**Computed values for crystals with the cubic Laves structure: electron mean free path at 300 K, product of resistivity and mean free path and lattice parameter a**

For 13 crystals with the cubic Laves structure I ran r2SCAN calculations in the unnamed plane-wave code. The table shows the resulting electron mean free path at 300 K, product of resistivity and mean free path and lattice parameter a. The mean atomic mass column comes straight from the chemical formula, not from the calculations.

| crystal | mean atomic mass (u) | electron mean free path at 300 K (nm) | resistivity × mean free path (×10⁻¹⁶ Ω m²) | a (Å) |
|---|---|---|---|---|
| LaRh2 | 114.9 | 6.68 | 17.51 | 7.6510 |
| SrAl2 | 47.2 | 8.19 | 13.35 | 8.2646 |
| YIr2 | 157.8 | 3.83 | 25.11 | 7.5389 |
| LuAl2 | 76.3 | 7.96 | 14.32 | 7.7034 |
| NaAg2 | 79.6 | 23.58 | 13.85 | 7.9174 |
| SrPt2 | 159.3 | 5.80 | 12.45 | 7.8200 |
| Cu2Pt | 107.4 | 21.18 | 9.73 | 6.7124 |
| YRh2 | 98.2 | 6.71 | 16.54 | 7.4981 |
| Cu2Ag | 78.3 | 24.12 | 9.59 | 6.8759 |
| InCu2 | 80.6 | 19.25 | 12.34 | 7.0559 |
| ZrMo2 | 94.4 | 9.82 | 12.06 | 7.5915 |
| NaAu2 | 139.0 | 15.08 | 15.31 | 7.8510 |
| YAl2 | 47.6 | 7.64 | 17.69 | 7.8535 |

I get the longest electron mean free path at 300 K for Cu2Ag, 24.12 nm, and the shortest electron mean free path at 300 K for YIr2, 3.83 nm. I see a tendency for a longer electron mean free path at 300 K to come with a smaller product of resistivity and mean free path, with a few entries that don't follow it. I'd point to NaAg2 and ZrMo2 as one exception. The electron mean free path at 300 K is 23.58 nm for NaAg2 and 9.82 nm for ZrMo2, while the product of resistivity and mean free path is 13.85 ×10⁻¹⁶ Ω m² for NaAg2 and 12.06 ×10⁻¹⁶ Ω m² for ZrMo2, so the product of resistivity and mean free path of NaAg2 is larger despite its longer electron mean free path at 300 K.